What follows are the calculated elastic constant C44 and minimum optical phonon frequency of 17 crystals that contain indium. The method was SevenNet-0, and the program was SevenNet. The mean atomic mass needs no simulation. Each formula determines it.

| crystal | mean atomic mass (u) | C44 (GPa) | min. optical phonon at Γ (cm⁻¹) |
|---|---|---|---|
| In2NiAgPd (P3m1) | 100.52 | 18.6 | 66.5 |
| InCu4Au (F-43m) | 94.33 | 27.0 | 46.8 |
| InNiAg (P3m1) | 93.79 | 7.2 | 52.8 |
| InCo4Bi (P-6m2) | 93.26 | 9.8 | -49.0 |
| In2TeN (R-3m) | 92.81 | 11.8 | -132.8 |
| La4InSi4Sn (P4/m) | 90.15 | 33.3 | 49.0 |
| In3TlN4 (P3m1) | 75.61 | 37.3 | 45.6 |
| Ga2In3As3N2 (R3m) | 73.67 | 11.7 | 21.7 |
| GaIn2BiS6 (R3) | 70.07 | 14.0 | 42.0 |
| ZrTiInN (P-6m2) | 66.98 | 44.4 | 50.9 |
| TiNbInC (P6_3mc) | 66.90 | 45.7 | 51.4 |
| BaInH3 (cubic perovskite) | 51.03 | 2.8 | -350.0 |
| YGaIn2O6 (R3) | 48.43 | 52.8 | 127.4 |
| Sc2GaInS6 (R3) | 46.68 | 23.3 | 74.2 |
| Zn2AlIn3O8 (R-3m) | 45.01 | 51.9 | 71.5 |
| Zn2Al3InO8 (R-3m) | 32.47 | 64.0 | 123.6 |
| GaIn3H12 (R-3m) | 26.64 | 13.0 | 42.2 |

At the top of the elastic constant C44 scale sits Zn2Al3InO8, with 64.0 GPa. At the bottom sits BaInH3, with 2.8 GPa. As a rule, the elastic constant C44 is higher where the minimum optical phonon frequency is higher. InNiAg and In3TlN4 go against this tendency. InNiAg has the higher minimum optical phonon frequency, 52.8 cm⁻¹ against 45.6 cm⁻¹. Yet its elastic constant C44 is lower, 7.2 GPa against 37.3 GPa. Any negative value in the phonon table is an imaginary frequency in disguise. A structure with such a frequency is not stable in the form shown.